## Calculated estimated Vickers hardness, volume per atom and longitudinal speed of sound for crystals that contain arsenic

This entry recorded the estimated Vickers hardness, volume per atom and longitudinal speed of sound of 9 crystals that contain arsenic. All values were calculated at the SevenNet-l3i5+D3(BJ) level with SevenNet.

| crystal | estimated Vickers hardness (GPa) | volume per atom (Å³) | longitudinal speed of sound (km/s) |
|---|---|---|---|
| GaIn5SbAs5 (Cm) | 3.00 | 28.5 | 3.77 |
| GaAs (wurtzite) | 4.08 | 22.9 | 4.36 |
| In2AsP (P-4m2) | 4.22 | 27.0 | 4.36 |
| Ga5SbAs2P2 (Imm2) | 4.49 | 22.7 | 4.63 |
| AlAs (zinc blende) | 4.51 | 22.8 | 5.51 |
| Al3In5As4P4 (Cm) | 4.53 | 24.8 | 4.75 |
| AlGa4As4P (Cm) | 4.61 | 22.3 | 4.81 |
| Al4GaAs4P (I-4) | 4.71 | 22.2 | 5.59 |
| B5SbAs2P2 (Imm2) | 10.83 | 13.4 | 7.00 |

The longitudinal speed of sound ranged from 3.77 km/s for GaIn5SbAs5 to 7.00 km/s for B5SbAs2P2. A higher longitudinal speed of sound mostly went together with a higher estimated Vickers hardness.

Compared with Al3In5As4P4, AlAs had a higher longitudinal speed of sound, 5.51 km/s against 4.75 km/s, but a lower estimated Vickers hardness, 4.51 GPa against 4.53 GPa, contrary to the tendency. The 3 crystals that contain indium had a mean longitudinal speed of sound of 4.29 km/s, the others a mean of 5.32 km/s.